Calculated elastic constant C12, elastic constant C11 and mean nearest-neighbour distance of crystals of three elements

9 crystals of three elements are listed below with their elastic constant C12, elastic constant C11 and mean nearest-neighbour distance. All values were calculated with PET-OMat-S in UPET.

| crystal | structure | C12 (GPa) | C11 (GPa) | mean nearest-neighbour distance (Å) |
|---|---|---|---|---|
| CdAl2O4 | spinel | 150.2 | 237 | 1.986 |
| AlCo2Cu2 | I4/mmm | 139.1 | 195 | 2.454 |
| GaCuSi | half-Heusler | 78.3 | 95 | 2.508 |
| FeNi2Mo | P4/mmm | 76.2 | 365 | 2.534 |
| CaV2As2 | P-3m1 | 65.4 | 116 | 2.590 |
| Al2GaSb3 | P3m1 | 29.4 | 92 | 2.694 |
| Ge3SnPb2 | I-4m2 | 16.9 | 74 | 2.746 |
| ScZrPt4 | F-43m | 149.8 | 277 | 2.806 |
| BaZrGa6 | P4/mmm | 46.9 | 89 | 2.990 |

The highest elastic constant C11 belongs to FeNi2Mo, at 365 GPa. The lowest elastic constant C11 belongs to Ge3SnPb2, at 74 GPa. Where the elastic constant C12 is higher, the elastic constant C11 is usually higher too. One case against the trend: for CdAl2O4 the elastic constant C12 is 150.2 GPa and the elastic constant C11 is 237 GPa, for FeNi2Mo the elastic constant C12 is 76.2 GPa and the elastic constant C11 is 365 GPa. The higher elastic constant C12 here comes with the lower elastic constant C11. The 3 crystals that contain gallium have a mean elastic constant C11 of 92 GPa, the others one of 211 GPa.